## Minimum direct gaps of crystals that contain indium

We calculated the minimum direct gaps of 9 crystals that contain indium with PBE+U, using GPAW. The results are shown in the table below. The atomic positions and cell shapes come from an earlier relaxation with PBEsol. The mean atomic mass in the table comes from the formula of each crystal, not from the calculations.

```
crystal,structure,mean atomic mass (u),minimum direct gap (eV)
InCuW2O8,P2,56.17,1.083
AlInSn2O6,R3,47.52,1.588
GaInCu2O4,P2/m,46.95,0.907
ScIn2Cu3O6,C2/m,46.77,1.248
Ga3InCu4O8,P-3m1,44.14,1.810
ScInCu2O4,C2/m,43.86,1.612
ScInCu2O4,P-3m1,43.86,1.858
AlInCu2O4,P2/m,41.61,1.484
LaV2InO8,I-4m2,40.30,2.632
```

As a rule, crystals with a larger minimum direct gap have a lower mean atomic mass, though the rule does not hold in every case. We can see an exception when we compare Ga3InCu4O8 with AlInCu2O4. Ga3InCu4O8 has the larger minimum direct gap (1.810 eV against 1.484 eV), and yet its mean atomic mass of 44.14 u is higher than the 41.61 u of AlInCu2O4. Among these crystals, the minimum direct gap is largest for LaV2InO8, where it reaches 2.632 eV. It is smallest for GaInCu2O4, at 0.907 eV.